For this exercise we take 8 films with (001) faces and tabulate their electron affinity, surface energy and minimum direct gap, values that were calculated with LDA using VASP.

```
crystal,crystal structure,film,electron affinity (eV),surface energy (J/m²),minimum direct gap (eV)
Ga2O3(001),C2/m,22.3 Å,5.820,1.49,1.28
AlGaInN3(001),P2_1,4.9 Å,4.771,2.28,1.29
MgSe(001),rock salt,8.2 Å,3.760,0.49,2.27
ZnBi(001),Pbca,4.1 Å,3.734,0.42,0.81
ZrHfO4(001),P2_1/c,10.7 Å,3.350,1.67,3.51
Mg4ZnO5(001),Immm,22.1 Å,2.869,2.54,2.02
HfO2(001),rutile,6.4 Å,2.574,1.94,4.22
Ba2SnO4(001),I4/mmm,13.2 Å,1.397,0.62,2.75
```

The electron affinity ranges from 1.397 eV for Ba2SnO4(001) up to 5.820 eV for Ga2O3(001). There is a general tendency for the electron affinity to be smaller in crystals whose minimum direct gap is larger, even if not every pair follows it. AlGaInN3(001) and ZnBi(001) go against this tendency. AlGaInN3(001) has the larger minimum direct gap (1.29 eV against 0.81 eV), yet its electron affinity is larger: 4.771 eV against 3.734 eV.